### Table of formation energy, maximum zone-centre phonon frequency without LO shift and density for crystals that contain tin

Below are 7 crystals that contain tin. For each one the formation energy, maximum zone-centre phonon frequency without LO shift and density were calculated with MACE-MPA-0, using MACE. Whether all of these crystals can be made is not shown by calculations of this kind. Some exist only on paper.

<table>
<tr><th>crystal</th><th>structure</th><th>formation energy (eV/atom)</th><th>max. phonon at Γ, no LO shift (cm⁻¹)</th><th>density (g/cm³)</th></tr>
<tr><td>Nb6HgSn</td><td>Pm-3</td><td>−0.04</td><td>131</td><td>9.63</td></tr>
<tr><td>CuAgSn8</td><td>C222</td><td>0.03</td><td>132</td><td>7.29</td></tr>
<tr><td>Ti12In2SiSn</td><td>P-6m2</td><td>−0.24</td><td>238</td><td>5.68</td></tr>
<tr><td>TaInSn2O6</td><td>P4/mmm</td><td>−1.83</td><td>714</td><td>7.39</td></tr>
<tr><td>Si4SnPbC4</td><td>Imm2</td><td>0.18</td><td>717</td><td>5.72</td></tr>
<tr><td>Sr2TiSnO6</td><td>I4/m</td><td>−2.83</td><td>743</td><td>5.63</td></tr>
<tr><td>GeSnO3</td><td>C2/c</td><td>−1.62</td><td>823</td><td>5.12</td></tr>
</table>

Of all the crystals, Nb6HgSn has the highest density. It is 9.63 g/cm³. At the other end stands GeSnO3, with 5.12 g/cm³. Crystals with a higher maximum zone-centre phonon frequency without LO shift mostly have a lower density. Not every pair follows the trend. Take TaInSn2O6 and CuAgSn8, with a maximum zone-centre phonon frequency without LO shift of 714 cm⁻¹ and 132 cm⁻¹. The density values are 7.39 g/cm³ and 7.29 g/cm³. So the density of TaInSn2O6 is higher, against the trend. Nb6HgSn and CuAgSn8 are almost alike in maximum zone-centre phonon frequency without LO shift, with 131 cm⁻¹ and 132 cm⁻¹. In density they are clearly apart, with 9.63 g/cm³ and 7.29 g/cm³.